Results for point defects in crystals that contain arsenic: distance to the site's neighbours and change in volume per atom

The table below lists the distance to the site's neighbours and change in volume per atom of 13 point defects in crystals that contain arsenic, which I calculated with GFN1-xTB in tblite.

| crystal | crystal structure | defect | mean distance to neighbours (Å) | change in volume (%) |
|---|---|---|---|---|
| Al2Ga4As3P3 | Cm | C-doped, cell of 36 atoms | 2.13 | -2.90 |
| BAs | zinc blende | Sn-doped, cell of 32 atoms | 2.19 | 1.04 |
| Ga5InBAs7 | R3m | 20% Be | 2.30 | -5.45 |
| Ga4As3P | Cm | 6.25% Si | 2.37 | 0.51 |
| GaAlAs2 | P-4m2 | Si-doped, +2% biaxial strain in the (001) plane, cell of 32 atoms | 2.38 | -0.10 |
| Al3In2As5 | R3m | 16.7% Ge | 2.44 | 1.28 |
| Al5GaAs6 | Pmm2 | Sn-doped, cell of 24 atoms | 2.59 | 2.42 |
| AlGa2As3 | Imm2 | Sn-doped, +0.75% biaxial strain in the (001) plane, cell of 30 atoms | 2.60 | 1.51 |
| AlAs | wurtzite | Te-doped, cell of 48 atoms | 2.61 | 1.99 |
| Al4AsP3 | Amm2 | Hg-doped, −1.2% biaxial strain in the (001) plane, cell of 32 atoms | 2.62 | 1.13 |
| Al2AsP | P-4m2 | Cd-doped, cell of 32 atoms | 2.68 | 2.04 |
| In2AsP | P-4m2 | Se-doped, cell of 24 atoms | 2.69 | 1.96 |
| Al5GaAs2P4 | P3m1 | Pb-doped, cell of 48 atoms | 2.72 | 2.01 |

If I compare two crystals from the table, the one with the larger distance to the site's neighbours more often than not has the larger change in volume per atom. Not every pair fits. For Se-doped In2AsP and Sn-doped Al5GaAs6 the distance to the site's neighbours is 2.69 Å and 2.59 Å, the change in volume per atom 1.96 % and 2.42 %, so Se-doped In2AsP has the smaller change in volume per atom in spite of its larger distance to the site's neighbours. If we sort the table by change in volume per atom, Ga5InBAs7 with 20% Be comes at one end with -5.45 % and Sn-doped Al5GaAs6 at the other with 2.42 %.